We calculated the volume per atom and band gap of 17 crystals that contain sulfur. The method was PBE, and the program was VASP. The results fill the table below. The volumes here come from PBE, which usually makes them slightly larger than measured. The densities are therefore slightly too low.

```
crystal,volume per atom (Å³),band gap (eV)
GeBi2Te2S2 (I-4m2),28.7,0.000
Al2HgS4 (spinel),20.1,1.275
MnCu2SnSe2S2 (Fmm2),22.4,0.000
Cd3WS6 (Fm-3m),24.0,0.000
Pd4Te5S3 (R3),22.4,0.000
Si2Ge2SN4O (Cm),13.5,3.317
Li2S (P6_3/mmc),14.2,3.626
Zr4HfS10 (R-3m),20.4,0.000
Mg2Zn3Hg3S8 (P3m1),23.4,0.431
LaGdSO2 (P3m1),18.6,2.418
ZnCd2SeS2 (Imm2),25.2,0.891
Pb4TeS3 (P1),29.0,0.589
Cd5Te4S (R3m),34.1,0.260
HfS (rock salt),17.2,0.000
IrSO (Cmmm),14.1,0.000
K2TaNbS6 (Fm-3m),23.1,0.000
Sb4Te4SeS (Pm),32.8,0.301
```

Cd5Te4S has the largest volume per atom in the table, at 34.1 Å³. Si2Ge2SN4O has the smallest, at 13.5 Å³. Does the band gap follow the volume per atom here? Not in any clear way. 5 crystals in the table contain tellurium. Their mean volume per atom is 29.4 Å³. For the rest, it is 19.7 Å³.